## Point defects in crystals that contain protactinium compared by distance to the site's neighbours, change in volume per atom and density of states near the Fermi level

Using the unnamed code and PBEsol, the distance to the site's neighbours, change in volume per atom and density of states near the Fermi level were calculated for 6 point defects in crystals that contain protactinium, as listed in the table below.

| crystal | crystal structure | defect | mean distance to neighbours (Å) | change in volume (%) | DOS within 0.4 eV of the Fermi level (states/eV per atom) |
|---|---|---|---|---|---|
| Pa3Sb4 | I-43d | 8.33% Zr | 3.06 | -0.907 | 2.04 |
| Pa | fcc | Ta-doped, cell of 27 atoms | 3.19 | -0.937 | 1.95 |
| PaSO | half-Heusler | P-doped, cell of 24 atoms | 2.60 | 0.392 | 1.48 |
| PaN | rock salt | Y-doped, cell of 54 atoms | 2.44 | -0.207 | 0.75 |
| PaIr3 | P4/mmm | Ru-doped, +2.4% biaxial strain in the (001) plane, cell of 32 atoms | 2.87 | -0.031 | 0.58 |
| PaPt3 | P6_3/mmc | Hf-doped, cell of 24 atoms | 2.88 | -1.611 | 0.50 |

The largest distance to the site's neighbours belongs to Ta-doped Pa, and the smallest to Y-doped PaN. As a rule, the distance to the site's neighbours goes down as the change in volume per atom goes up, though not in every case. Pa3Sb4 with 8.33% Zr does not fit this tendency. Its change in volume per atom is larger than that of Hf-doped PaPt3 (-0.907 % against -1.611 %), yet its distance to the site's neighbours is larger (3.06 Å against 2.88 Å).